Density of states near the Fermi level and work function of films that contain aluminium, a worked exercise

Consider the following 6 films that contain aluminium. Their density of states near the Fermi level and work function were calculated using VASP at the HSE06 level, and the results are given in the table. Before these calculations were made, each structure was relaxed using PBEsol.

```
crystal                              film  DOS within 0.2 eV of the Fermi level (states/eV per atom)  work function (eV)
AlB2(11-20)        8 Å, Al at the surface                                                      0.148                4.98
AlAu3Sn2(110)     15 Å, Al at the surface                                                      0.349                4.70
TiAl3(111)         9 Å, Al at the surface                                                      0.258                4.38
Al3Cd2B10(11-20)   8 Å, Cd at the surface                                                      0.160                4.31
Sc2Al3B10(11-20)   8 Å, Sc at the surface                                                      0.169                3.89
Zr2Al3B10(11-20)   8 Å, Zr at the surface                                                      0.220                3.82
```

Setting the density of states near the Fermi level against the work function, we find no consistent pattern in these crystals. The work function is largest for AlB2(11-20) (4.98 eV) and smallest for Zr2Al3B10(11-20) (3.82 eV).